**Results on net spin moments per atom for crystals of space group C2/m**

This report covers 8 crystals of space group C2/m. Their net spin moments per atom were obtained from PBE calculations carried out in ABINIT and are given in the following table. The mean atomic mass is given by the composition and is therefore independent of the calculations reported here.

```
crystal    net moment per atom (μB)  mean atomic mass (u)
NiH4Cl2O2                      0.22                 18.40
MnH4Cl2O2                      0.56                 17.99
Ti2VWO8                        0.24                 38.21
Al6WMo                         0.12                 55.21
FeH4Cl2O2                      0.44                 18.09
CrW3Mo2N6                      0.18                 73.29
HfV3O8                         0.25                 38.28
LuFe2O4                        0.00                 50.09
```

In general, the larger the net spin moment per atom, the lower the mean atomic mass, with some exceptions. The comparison of CrW3Mo2N6 with LuFe2O4 runs against this tendency. Although the net spin moment per atom of CrW3Mo2N6 is larger, at 0.18 μB compared with 0.00 μB, its mean atomic mass of 73.29 u is higher than the 50.09 u of LuFe2O4.